## Work function and density of states near the Fermi level of films with (10-10) faces

The table below gives work function and density of states near the Fermi level for 12 films with (10-10) faces. All values were obtained from LDA calculations carried out in VASP. All structures used here were relaxed beforehand with PBEsol.

\begin{tabular}{lrrrr}
\hline
crystal & crystal structure & film & work function (eV) & DOS within 0.2 eV of the Fermi level (states/eV per atom) \\
\hline
La(10-10) & hcp & 9.5 Å & 3.3 & 1.88 \\
Pd(10-10) & – & 9 Å, Pd at the surface & 5.6 & 1.67 \\
PdPt(10-10) & – & 9 Å, Pt at the surface & 6.0 & 1.52 \\
Ta3Mo9P4N8(10-10) & – & 7 Å, P at the surface & 5.2 & 0.67 \\
NiTe(10-10) & NiAs type & 13.8 Å & 4.9 & 0.61 \\
PdSe(10-10) & NiAs type & 6.6 Å & 5.5 & 0.50 \\
PtSn(10-10) & – & 7 Å, Sn at the surface & 4.5 & 0.48 \\
Pt2SnPb(10-10) & – & 7 Å, Pb at the surface & 4.2 & 0.46 \\
Zr2TiN3(10-10) & P-3m1 & 10.9 Å & 3.8 & 0.43 \\
Ta2NbC3(10-10) & P-3m1 & 8.2 Å & 4.5 & 0.38 \\
Cu(10-10) & hcp & 6.6 Å & 5.0 & 0.37 \\
PtTe2(10-10) & CdI2 type & 10.5 Å & 5.1 & 0.35 \\
\hline
\end{tabular}

Of all entries, La(10-10) shows the highest density of states near the Fermi level and PtTe2(10-10) the lowest, at 1.88 states/eV per atom and 0.35 states/eV per atom respectively. No systematic connection between the work function and the density of states near the Fermi level is apparent in these results. Averaged over the 3 crystals that contain palladium, the density of states near the Fermi level is 1.23 states/eV per atom. For the remaining crystals, the average is 0.63 states/eV per atom.